We calculated the mean nearest-neighbour distance, density and lattice parameter c of 7 crystals of space group Cmm2 that contain carbon. The method was PBEsol, and the program was VASP. The results fill the table below. One column needs no calculation. The mean atomic mass comes straight from the formula.

\begin{tabular}{lrrrr}
\hline
crystal & mean nearest-neighbour distance (Å) & density (g/cm³) & mean atomic mass (u) & c (Å) \\
\hline
NbW2MoC4 & 2.185 & 11.9 & 75.6 & 5.0711 \\
Ta2NbMoC4 & 2.219 & 11.2 & 74.8 & 5.1747 \\
Hf2NbMoC4 & 2.217 & 10.5 & 74.2 & 5.3378 \\
Ti2NbMoC4 & 2.171 & 6.4 & 41.6 & 5.1622 \\
Ti2Cr2CN3 & 2.043 & 5.9 & 31.7 & 5.7848 \\
Ge2SnCO8 & 1.662 & 5.8 & 33.7 & 6.5404 \\
Si5Sn2C & 2.202 & 4.0 & 48.7 & 5.4869 \\
\hline
\end{tabular}

At the top for lattice parameter c stands Ge2SnCO8, with 6.5404 Å. At the bottom stands NbW2MoC4, with 5.0711 Å. Sort the crystals by lattice parameter c, and the density mostly falls as you go.

Ta2NbMoC4 and Ti2NbMoC4 go against the trend. The lattice parameter c is 5.1747 Å for Ta2NbMoC4 and 5.1622 Å for Ti2NbMoC4. But the density is 11.2 g/cm³ for Ta2NbMoC4 and 6.4 g/cm³ for Ti2NbMoC4, so it is higher for Ta2NbMoC4. On average, the lattice parameter c is 5.1864 Å for the 4 crystals that contain niobium, and 5.9374 Å for the others.